For 19 point defects in crystals that contain antimony the table gives distance to the site's neighbours and change in volume per atom, each value calculated at the PBE level with Quantum ESPRESSO 7.5.

| crystal | crystal structure | defect | mean distance to neighbours (Å) | change in volume (%) |
|---|---|---|---|---|
| Al2Ga2InSb5 | R3m | 20% Ge | 2.571 | -3.998 |
| Sb | R-3m | 12.5% Ge | 2.798 | -3.347 |
| Bi7Sb | R3m | 7.14% Ge | 2.885 | -3.289 |
| Ti3Sb | Pm-3n | 12.5% P | 2.750 | -1.935 |
| ScNiSb | half-Heusler | Ge-doped, cell of 24 atoms | 2.600 | -1.207 |
| In6Sb2As3P | P3m1 | 16.7% Hg | 2.943 | -0.881 |
| AlGaIn2Sb4 | R3m | Hg-doped, cell of 32 atoms | 2.810 | -0.393 |
| Li3LaSbP | P3m1 | 16.7% Mg | 2.925 | 0.062 |
| Ga2SbP | P-4m2 | Ge-doped, cell of 32 atoms | 2.488 | 0.359 |
| CsK3Hg4Sb4 | P2/m | 12.5% In | 2.845 | 0.600 |
| In2SbP | P3m1 | Te-doped, cell of 36 atoms | 2.926 | 0.827 |
| Ga5SbAs2P2 | R3m | Hg-doped, cell of 30 atoms | 2.624 | 0.829 |
| Al3In2Sb5 | R3m | Pb-doped, cell of 30 atoms | 2.968 | 1.427 |
| InAlSb2 | P-4m2 | 25% Sn, −2.25% biaxial strain in the (001) plane | 2.753 | 1.961 |
| GaInSbP | Pmm2 | 25% Te | 2.846 | 2.013 |
| In7Sb5As2 | R3m | 14.3% Pb | 2.871 | 2.900 |
| Ga3Sb2P | P3m1 | 16.7% Hg | 2.589 | 2.978 |
| Ag3Sb | Pmm2 | 16.7% Cd | 3.079 | 3.495 |
| LaRu2SbO6 | R3 | 16.7% N | 1.811 | 3.605 |

Of all the crystals here, the distance to the site's neighbours is largest for Ag3Sb with 16.7% Cd (3.079 Å) and smallest for LaRu2SbO6 with 16.7% N (1.811 Å). If you try to line up the distances to the site's neighbours against the changes in volume per atom, no clear pattern comes out for these crystals. Sb with 12.5% Ge and InAlSb2 with 25% Sn have nearly the same distance to the site's neighbours, 2.798 Å and 2.753 Å, yet their changes in volume per atom are clearly apart, at -3.347 % and 1.961 %.